The table lists the density and volume per atom of 11 crystals of space group P-6m2, calculated with PBE in SIESTA 5.4.2.

```
crystal    density (g/cm³)  volume per atom (Å³)
LiMg7                 1.65                22.280
K2SeO                 2.63                27.312
Mg6AuPt               5.95                18.774
Co2PI                 7.15                16.004
Zn3Ga2Ag3             8.35                16.380
Cu2SnBi               9.04                20.894
NiRu5                11.61                13.450
TiTa2N3              11.79                10.606
Ni2HgPb              11.89                18.330
ZrTa2N3              11.96                11.461
HfTa2N3              14.21                11.347
```

The volume per atom ranges from 10.606 Å³ for TiTa2N3 to 27.312 Å³ for K2SeO. The table shows a tendency for the volume per atom to decrease as the density increases. Cu2SnBi and Co2PI go against this tendency: Cu2SnBi has the higher density (9.04 g/cm³ against 7.15 g/cm³), yet its volume per atom is larger (20.894 Å³ against 16.004 Å³). Density equals the mean atomic mass over the volume per atom. The volume favours Co2PI, but the mass favours Cu2SnBi by more (113.70 u against 68.94 u), so Cu2SnBi ends up denser. TiTa2N3 10.606 Å³, ZrTa2N3 11.461 Å³, HfTa2N3 11.347 Å³: one element moves down its group, yet the volume per atom follows no single direction. The mean volume per atom is 11.138 Å³ for the 3 crystals that contain nitrogen and 19.178 Å³ for all others.